## Defect formation energy, outward shift of the neighbours and maximum gap near the Fermi level for point defects in crystals that contain lithium

The table below lists 6 point defects in crystals that contain lithium with their defect formation energy, outward shift of the neighbours and maximum gap near the Fermi level. All values were calculated with LDA in SIESTA.

```
crystal  crystal structure                                                                              defect  defect formation energy (eV)  mean outward shift of neighbours (Å)  max. gap near the Fermi level (eV)
LiBr                I4/mmm                 Li vacancy, +2% biaxial strain in the (001) plane, cell of 31 atoms                         0.470                                  0.08                                 4.8
Li3N                P6/mmm  Li vacancy (2-fold site), +1% biaxial strain in the (0001) plane, cell of 31 atoms                         3.263                                  0.05                                 1.1
LiH              rock salt                                                         H vacancy, cell of 53 atoms                         0.642                                  0.05                                 1.7
LiAlH4              I4_1/a                                                 Al-on-Li antisite, cell of 60 atoms                         2.931                                  0.04                                 2.2
LiSrH3    cubic perovskite                                                         H vacancy, cell of 39 atoms                         1.727                                  0.01                                 0.9
Li3ClO               Pm-3m                                                        Cl vacancy, cell of 39 atoms                         5.457                                 −0.01                                 2.6
```

Crystals with a higher defect formation energy tend to have a smaller outward shift of the neighbours, though not in every case. The tendency does not hold for the Li vacancy in Li3N and the H vacancy in LiSrH3. The defect formation energy of the Li vacancy in Li3N is 3.263 eV and that of the H vacancy in LiSrH3 is 1.727 eV, but the outward shift of the neighbours of the Li vacancy in Li3N (0.05 Å) is larger than that of the H vacancy in LiSrH3 (0.01 Å). The Li vacancy in LiBr comes out on top in outward shift of the neighbours, at 0.08 Å, while the Cl vacancy in Li3ClO sits at the bottom with −0.01 Å.